**Calculated mean nearest-neighbour distance and basal-plane product of resistivity and mean free path for crystals of space group P4/mmm that contain nickel**

Using the unnamed code at the PBEsol level, we computed the mean nearest-neighbour distance and basal-plane product of resistivity and mean free path of 11 crystals of space group P4/mmm that contain nickel. The table collects these results.

```
crystal   mean nearest-neighbour distance (Å)  basal-plane product of resistivity and mean free path (×10⁻¹⁶ Ω m²)
In4NiAg                                  2.69                                                                 10.2
In4NiAu                                  2.69                                                                 10.3
In4NiPd                                  2.68                                                                  9.0
In4NiCu                                  2.66                                                                  9.5
NiW                                      2.63                                                                  5.4
TiAl2Ni                                  2.56                                                                 11.6
TiAl3Ni2                                 2.53                                                                 10.0
Al3Ni2Pt                                 2.51                                                                  8.0
Zn3Ni                                    2.51                                                                  8.4
ZnNiCu2                                  2.50                                                                  9.4
NiRuSi4                                  2.35                                                                 11.2
```

For these crystals, the basal-plane product of resistivity and mean free path and the mean nearest-neighbour distance appear to vary independently of each other.